# Table of substitution energy and density of states near the Fermi level for point defects in crystals that contain carbon

The table lists the calculated substitution energy and density of states near the Fermi level of 16 point defects in crystals that contain carbon, obtained with PBEsol in VASP 6.6.1.

```
crystal     crystal structure                                                               defect  substitution energy (eV)  DOS within 0.4 eV of the Fermi level (states/eV per atom)
Si4Ge2SnC3                R3m                                           Ga-doped, cell of 30 atoms                     0.193                                                       0.17
Zr8C3N5                    Cm                                           Si-doped, cell of 48 atoms                     3.267                                                       0.28
YNi2B2C                I4/mmm                                           Ti-doped, cell of 30 atoms                     1.416                                                       0.44
TaNbC2                   P3m1                                           Ti-doped, cell of 48 atoms                    -0.804                                                       0.33
Zr5HfCN5                 P3m1                                            S-doped, cell of 36 atoms                     2.127                                                       0.30
Hf3Ta3BC5                  Cm                                            N-doped, cell of 36 atoms                    -1.531                                                       0.27
TaNbC                    P3m1                                            W-doped, cell of 27 atoms                     0.563                                                       0.35
SrZrB4C4                 P4/m                                            Y-doped, cell of 40 atoms                    -1.206                                                       0.13
SnGeSiC                   R3m                                            N-doped, cell of 28 atoms                    -0.779                                                       0.13
Al3InC3                 P-6m2                                           Sn-doped, cell of 28 atoms                    -0.078                                                       0.28
YB2C2                  P4/mbm                                           Sc-doped, cell of 40 atoms                     0.555                                                       0.17
Zr3HfC4                  Cmmm  Mo-doped, −2.4% biaxial strain in the (110) plane, cell of 32 atoms                     1.832                                                       0.22
NbMo2CN2                P-6m2                                            P-doped, cell of 24 atoms                     0.959                                                       0.31
NbSiC2                   P3m1                                           Ta-doped, cell of 36 atoms                    -0.107                                                       0.45
TaC                 NiAs type                                           Zr-doped, cell of 36 atoms                    -0.066                                                       0.41
LiMoC2                   R-3m                                           Ti-doped, cell of 28 atoms                    -0.208                                                       0.43
```

The substitution energy of these crystals shows no clear dependence on their density of states near the Fermi level. The highest substitution energy, 3.267 eV, belongs to Si-doped Zr8C3N5, the lowest, -1.531 eV, to N-doped Hf3Ta3BC5. All defects are neutral. Their energies are given for atoms exchanged with the pure elements.